The following table gives the density, density of states near the Fermi level and mean nearest-neighbour distance for 9 crystals that contain magnesium. The values are results of PBEsol calculations run in Quantum ESPRESSO 7.5.

| crystal | density (g/cm³) | DOS within 0.2 eV of the Fermi level (states/eV per atom) | mean nearest-neighbour distance (Å) |
|---|---|---|---|
| La3Mg (Cu3Au type) | 5.8 | 1.282 | 3.56 |
| MgHg3 (Cu3Au type) | 12.1 | 0.340 | 3.12 |
| Li5Mg (P-6m2) | 0.8 | 0.476 | 3.07 |
| Mg2ScTa (Pmm2) | 5.7 | 0.965 | 2.90 |
| MgTi (CsCl type) | 3.3 | 0.831 | 2.88 |
| MgCuAs (P4/nmm) | 5.4 | 0.347 | 2.51 |
| MgAuN (half-Heusler) | 9.4 | 0.277 | 2.38 |
| Mg3GaC (Pm-3m) | 3.1 | 0.333 | 2.37 |
| MgSc2C2 (P-3m1) | 3.5 | 0.059 | 2.34 |

The density of states near the Fermi level and the mean nearest-neighbour distance show a broad tendency to go together. Crystals with a higher density of states near the Fermi level mostly also have a larger mean nearest-neighbour distance. The trend does not hold for all pairs. The density of states near the Fermi level of MgTi is higher than that of MgHg3 (0.831 states/eV per atom against 0.340 states/eV per atom), but its mean nearest-neighbour distance is smaller (2.88 Å against 3.12 Å). The density of states near the Fermi level ranges from 0.059 states/eV per atom for MgSc2C2 to 1.282 states/eV per atom for La3Mg.